Young's modulus, formation energy and Debye temperature across crystals that contain arsenic

Here we have 10 crystals that contain arsenic. For each one, the Young's modulus, formation energy and Debye temperature were calculated with PBE in GPAW.

| crystal | structure | Young's modulus (GPa) | formation energy (eV/atom) | elastic Debye temperature (K) |
|---|---|---|---|---|
| TiAs | P6_3/mmc | 180.3 | −0.92 | 447.8 |
| GaAs | rock salt | 58.6 | −0.04 | 232.8 |
| AlGa2As3 | P3m1 | 99.1 | −0.39 | 340.0 |
| Y2AsPO8 | I-4m2 | 145.2 | −2.66 | 503.2 |
| Al2BSb2As | P3m1 | 98.4 | 0.04 | 342.7 |
| AlIn2As3 | P3m1 | 72.6 | −0.31 | 266.5 |
| GaAs | wurtzite | 96.0 | −0.34 | 318.8 |
| TiAs | zinc blende | 13.9 | −0.29 | 124.2 |
| Al2AsP | P3m1 | 105.5 | −0.55 | 440.2 |
| TiAs | rock salt | 157.4 | −0.83 | 415.3 |

Now compare the Young's modulus with the Debye temperature. Crystals whose Young's modulus is higher mostly have a higher Debye temperature too. This is a tendency, not a strict rule. TiAs (P6_3/mmc) and Y2AsPO8 break the pattern. The Young's modulus of TiAs (P6_3/mmc) is higher: 180.3 GPa against 145.2 GPa. But its Debye temperature is lower: 447.8 K against 503.2 K. TiAs (P6_3/mmc) has the highest Young's modulus here, 180.3 GPa. TiAs (zinc blende) has the lowest, 13.9 GPa.